Computed lattice parameter c, elastic constant C33 and Young's modulus of crystals of space group R-3c that contain oxygen

For 11 crystals of space group R-3c that contain oxygen, I calculated the lattice parameter c, elastic constant C33 and Young's modulus with PBE in the unnamed plane-wave code, and the results are in the table below.

\begin{tabular}{lrrr}
\hline
crystal & c (Å) & C33 (GPa) & Young's modulus (GPa) \\
\hline
CdCO3 & 16.6388 & 94 & 85.40 \\
LiBiO3 & 14.4517 & 157 & 156.16 \\
ScInO3 & 14.2623 & 172 & 151.22 \\
Sr3LiNbO6 & 11.2537 & 173 & 120.17 \\
InBO3 & 15.7515 & 174 & 176.16 \\
Y2O3 & 15.1932 & 174 & 164.26 \\
ScBO3 & 15.4663 & 196 & 202.74 \\
In2O3 & 14.7581 & 198 & 157.23 \\
VBO3 & 14.6604 & 231 & 241.37 \\
AlBO3 & 13.9213 & 316 & 330.43 \\
Al2O3 & 13.1239 & 453 & 360.95 \\
\hline
\end{tabular}

Broadly speaking, a crystal with a higher elastic constant C33 also has a higher Young's modulus, but the pattern is not strict. Sr3LiNbO6 doesn't follow this. Its elastic constant C33 is higher than that of LiBiO3 (173 GPa against 157 GPa), yet its Young's modulus, 120.17 GPa, is lower than the 156.16 GPa of LiBiO3. The highest Young's modulus belongs to Al2O3 (360.95 GPa), while CdCO3 has the lowest (85.40 GPa).